# A survey of formation energy and band gap in crystals of space group P-43m

For 7 crystals of space group P-43m, the formation energy and band gap were calculated with r2SCAN, using the unnamed plane-wave code. The results are collected in the table that follows. No calculation was needed for the mean atomic mass, which is fixed by the composition of each crystal.

```
crystal	mean atomic mass (u)	formation energy (eV/atom)	band gap (eV)
Mn4Al4Co3NiSi4	42.2	-0.33	0.00
Ga3In5Ni4	84.8	-0.19	0.00
In7CuAu4	137.9	-0.22	0.00
AlIn3Sb4	107.3	-0.24	0.52
AlIn3As4	83.9	-0.44	0.70
AlIn3P4	61.9	-0.46	1.69
Al3GaP4	34.3	-0.69	1.95
```

The band gap decreases without interruption in the series AlIn3P4 1.69 eV, AlIn3As4 0.70 eV, AlIn3Sb4 0.52 eV, in which one element descends through its group. Crystals with a higher formation energy tend, on the whole, to have a smaller band gap. The trend fails for AlIn3Sb4 against Mn4Al4Co3NiSi4: AlIn3Sb4 leads in formation energy (-0.24 eV/atom against -0.33 eV/atom), but its band gap is larger (0.52 eV against 0.00 eV).